**Band gaps computed for crystals that contain oxygen**

For 6 crystals that contain oxygen, band gaps were calculated with PBEsol using Quantum ESPRESSO and are tabulated below. Unlike the other columns, the mean atomic mass is taken from the formula. Measured band gaps are usually larger than those calculated with PBEsol.

```
crystal     structure  band gap (eV)  mean atomic mass (u)
Pd2SeO           Fmmm          0.000                 76.95
AuO2         fluorite          0.000                 76.32
SrCaZrMnO6       Pmmm          0.000                 36.99
BaCaTi2O6         R3m          2.309                 36.91
LiNbO3            R3m          2.710                 29.57
Be3B2O6      P4_2/mnm          7.461                 13.15
```

Crystals with a larger band gap mostly have a lower mean atomic mass.